### Point defects in crystals that contain rubidium: density of states near the Fermi level and defect formation energy

This data set contains 6 point defects in crystals that contain rubidium. For each, VASP with PBEsol provides the calculated density of states near the Fermi level and defect formation energy.

```
crystal    crystal structure                                                           defect  DOS within 0.4 eV of the Fermi level (states/eV per atom)  defect formation energy (eV)
Cs2Rb                   Fmmm                                     Rb vacancy, cell of 26 atoms                                                       1.09                         0.295
RbTiPBr2               P-6m2                               Ti-on-P antisite, cell of 35 atoms                                                       0.44                         2.693
Rb2AgPdF6             I4/mmm                                     Rb vacancy, cell of 29 atoms                                                       0.24                         3.798
Rb                       bcc                                     Rb vacancy, cell of 31 atoms                                                       0.88                         0.282
Rb2K3Ba3                Pmma  Ba-on-K antisite (next to 3 Ba, 7 K and 4 Rb), cell of 32 atoms                                                       1.24                         0.273
RbCd4As3                R-3m                       Cd vacancy (3-fold site), cell of 31 atoms                                                       0.23                         1.825
```

Crystals with a higher defect formation energy mostly have a lower density of states near the Fermi level. The Rb vacancy in Cs2Rb and the Rb vacancy in Rb run against this tendency: the Rb vacancy in Cs2Rb has the higher defect formation energy (0.295 eV against 0.282 eV), yet its density of states near the Fermi level is higher (1.09 states/eV per atom against 0.88 states/eV per atom). At 3.798 eV, the defect formation energy of the Rb vacancy in Rb2AgPdF6 is the highest in the table. The Ba-on-K antisite in Rb2K3Ba3 sits at the other end with 0.273 eV.